For 9 arsenic-doped crystals that contain tellurium, we calculated the distance to the site's neighbours and maximum gap near the Fermi level with PBEsol, using the unnamed plane-wave code. The results are collected in the table below.

```
crystal     crystal structure                             defect  mean distance to neighbours (Å)  max. gap near the Fermi level (eV)
Pb2TeSe                  R-3m         As-doped, cell of 28 atoms                             2.97                                 0.3
BiSb3Te6                    –  As-doped, sheet, cell of 30 atoms                             2.62                                 0.3
CdCu2SiTe4              I-42m         As-doped, cell of 32 atoms                             2.41                                 0.4
MgHgTe2                 I-42d         As-doped, cell of 40 atoms                             2.56                                 0.8
Zn2TeSe                 P-4m2         As-doped, cell of 32 atoms                             2.40                                 0.9
Zn3Te2Se                I-4m2         As-doped, cell of 30 atoms                             2.38                                 1.0
WMoTe4                      –  As-doped, sheet, cell of 36 atoms                             2.55                                 1.1
Mg2AlAgTe4              I-42m         As-doped, cell of 40 atoms                             2.53                                 1.6
BeTe                 wurtzite         As-doped, cell of 36 atoms                             2.22                                 2.0
```

Crystals with a larger distance to the site's neighbours mostly show a smaller maximum gap near the Fermi level, although not every pair need follow this. As-doped WMoTe4 and As-doped CdCu2SiTe4 run against this pattern. As-doped WMoTe4 has the larger distance to the site's neighbours (2.55 Å vs. 2.41 Å), and still its maximum gap near the Fermi level, 1.1 eV, is larger than the 0.4 eV found for As-doped CdCu2SiTe4. A second exception is As-doped Mg2AlAgTe4, which has a larger distance to the site's neighbours than As-doped Zn2TeSe (2.53 Å against 2.40 Å), yet its maximum gap near the Fermi level is larger than that of As-doped Zn2TeSe (1.6 eV against 0.9 eV).